## Lattice parameter c and volume per atom of crystals of space group P4/nmm that contain silicon: calculated values

For 8 crystals of space group P4/nmm that contain silicon, the lattice parameter c and volume per atom were calculated with LDA, using CP2K. The results are collected in the following table. The mean atomic mass was derived from the formula of each crystal rather than from the calculations.

```
crystal	c (Å)	mean atomic mass (u)	volume per atom (Å³)
NaGaSi	7.124	40	20.0
NaAlSi	7.216	26	19.9
ZrSiSe	8.284	66	17.6
ZrSiS	7.960	50	16.2
ZrCuSiAs	9.464	64	15.4
ZrCuSi2	8.912	53	14.8
TiSi	8.406	38	14.5
CoNiSi4	10.627	38	12.3
```

In most cases, a crystal with a larger lattice parameter c than another had a smaller volume per atom. One exception was ZrCuSiAs: its lattice parameter c was larger than that of TiSi (9.464 Å against 8.406 Å), yet its volume per atom, 15.4 Å³, was larger than the 14.5 Å³ of TiSi. The largest volume per atom in the table was that of NaGaSi, 20.0 Å³, and the smallest was that of CoNiSi4, 12.3 Å³.